**Effective electron mass and minimum direct gap for a set of crystals with the cubic perovskite structure that contain oxygen**

For 7 crystals with the cubic perovskite structure that contain oxygen, effective electron mass and minimum direct gap were computed at the r2SCAN level using GPAW and are summarized in the table. All structures had been relaxed with PBEsol prior to these calculations.

```
crystal,electron mass (mₑ),minimum direct gap (eV)
SrSnO3,0.228,3.027
TiGeO3,0.290,2.464
YAlO3,0.471,4.012
SrHfO3,0.481,4.657
BaZrO3,0.501,3.970
SrZrO3,0.509,4.238
SrTiO3,0.595,2.671
```

SrHfO3 has the largest minimum direct gap in the table (4.657 eV), and TiGeO3 has the smallest minimum direct gap (2.464 eV). Minimum direct gap varies independently of effective electron mass across the listed crystals, as far as the table shows. The homologous series SrTiO3 2.671 eV, SrZrO3 4.238 eV, SrHfO3 4.657 eV shows a monotonic increase of minimum direct gap.